A table of maximum shift of a host atom and defect formation energy for point defects in crystals that contain oxygen

We calculated the maximum shift of a host atom and defect formation energy of 9 point defects in crystals that contain oxygen with SevenNet-l3i5, using SevenNet 0.13.0, and collected the results in the table.

```
crystal	crystal structure	defect	max. shift of a host atom (Å)	defect formation energy (eV)
AgO	P4_2/mmc	O vacancy, cell of 31 atoms	0.16	0.5
La2Lu2Y2O9	P3m1	O vacancy (next to 3 La, 3 Lu and 6 O), cell of 44 atoms	0.18	6.6
Hf5N5O2	C2/m	O vacancy, cell of 35 atoms	0.18	6.3
La2CuO4	Cmce	Cu vacancy, cell of 27 atoms	0.19	0.8
SiGe3N4O2	P1	N vacancy (site 1 of 4), cell of 29 atoms	0.25	2.3
Ba2ScTaO6	P4/mmm	O vacancy (next to 2 Sc), cell of 29 atoms	0.32	5.3
TiNbPb2O6	P4/mmm	O vacancy (next to 2 Nb), cell of 29 atoms	0.36	5.0
MgTaNbO6	P4_2nm	O vacancy (site 2 of 3), cell of 35 atoms	0.36	5.1
Zr3HfO8	I-42m	H interstitial, cell of 25 atoms	0.61	1.8
```

Knowing the defect formation energy of a crystal here tells you little about its maximum shift of a host atom. Among these crystals, the O vacancy in AgO has the lowest defect formation energy (0.5 eV) and the O vacancy in La2Lu2Y2O9 the highest (6.6 eV).

The defects are neutral, and their energies are for atoms exchanged with the pure elements.